Here we have 13 crystals that contain cadmium. For each one, the formation energy, volume per atom, minimum optical phonon frequency and maximum zone-centre phonon frequency without LO shift were calculated with SevenNet-0 in SevenNet.

```
crystal             formation energy (eV/atom)  volume per atom (Å³)  min. optical phonon at Γ (cm⁻¹)  max. phonon at Γ, no LO shift (cm⁻¹)
ZnCdSn2O4 (P4/mmm)                      −0.884                14.337                             −286                                   273
CaCd2PbO4 (P4/mmm)                      −1.295                15.743                             −178                                   530
SrCaCd2O4 (P4/mmm)                      −1.761                15.492                             −161                                   543
Cd2Ge2I3N3 (R3)                          0.127                26.134                              −44                                   589
CdSnSe2 (P4/mmm)                        −0.460                25.614                              −39                                    91
CdSnTeSe (Ima2)                         −0.338                29.752                              −32                                   158
Cd2PbTe2Se (Cm)                         −0.465                37.224                               15                                   158
BeCd3Te2Se2 (P3m1)                      −0.444                29.436                               22                                   458
ZnCdTeSe (R3m)                          −0.573                29.676                               40                                   180
NaLaCd4P4 (P2/m)                        −0.515                23.299                               51                                   279
MgCdS2 (P4/mmm)                         −0.936                19.570                               74                                   228
HfCd2SiN4 (Pc)                          −0.650                14.075                               77                                   802
MgZn2CdO4 (P-42m)                       −1.632                13.475                              106                                   493
```

The minimum optical phonon frequency and the volume per atom do not track each other here. Knowing one tells you little about the other. In the table, MgZn2CdO4 has the highest minimum optical phonon frequency. That value is 106 cm⁻¹. At the other end sits ZnCdSn2O4, with −286 cm⁻¹. The table lists the phonon frequencies. Any negative value in it is really an imaginary frequency. Where one shows up, the structure is not stable in this form.